Transverse speed of sound and Young's modulus computed for crystals that contain nitrogen

What follows is a table of transverse speed of sound and Young's modulus for 18 crystals that contain nitrogen, computed with PBEsol in the unnamed plane-wave code.

| crystal | transverse speed of sound (km/s) | Young's modulus (GPa) |
|---|---|---|
| In6AsPN4 (P3m1) | 2.420 | 98.0 |
| V3CdN (Pm-3m) | 2.619 | 142.0 |
| GaIn3N4 (R3m) | 2.928 | 153.0 |
| MgZr2IN3 (P4/mmm) | 3.116 | 146.5 |
| ZrRuN2 (P4/mmm) | 3.143 | 229.8 |
| HfTa3CN3 (Pm-3m) | 3.398 | 441.1 |
| ZnGeN2 (R3m) | 3.640 | 204.9 |
| Ti3AlN4 (P3m1) | 3.791 | 160.3 |
| TaSiN2 (P3m1) | 3.841 | 342.1 |
| HfNbCN (P3m1) | 3.873 | 415.9 |
| Hf2NbCN2 (P3m1) | 3.919 | 452.3 |
| Ga2InN3 (P-3m1) | 3.932 | 305.3 |
| Al2Ga4P3N3 (C222) | 3.995 | 173.9 |
| Nb2AlN (P6_3/mmc) | 4.158 | 298.4 |
| ZrTiVN3 (I4mm) | 4.955 | 396.9 |
| YAl4N5 (C2/m) | 5.305 | 314.1 |
| Ti2VCN2 (I4/mmm) | 5.994 | 498.1 |
| Sc5AlN6 (P-3m1) | 6.045 | 384.1 |

Ti2VCN2 has the highest Young's modulus in the table, at 498.1 GPa. The lowest Young's modulus belongs to In6AsPN4, at 98.0 GPa. On the whole, the transverse speed of sound goes up with the Young's modulus: where the Young's modulus is higher, the transverse speed of sound is mostly higher too.

An example that does not fit is HfTa3CN3, whose Young's modulus of 441.1 GPa is higher than the 173.9 GPa of Al2Ga4P3N3, while its transverse speed of sound, at 3.398 km/s, is lower than the 3.995 km/s of Al2Ga4P3N3. Averaged over the 4 crystals that contain carbon, the Young's modulus is 451.9 GPa. For the remaining crystals the mean is 239.2 GPa.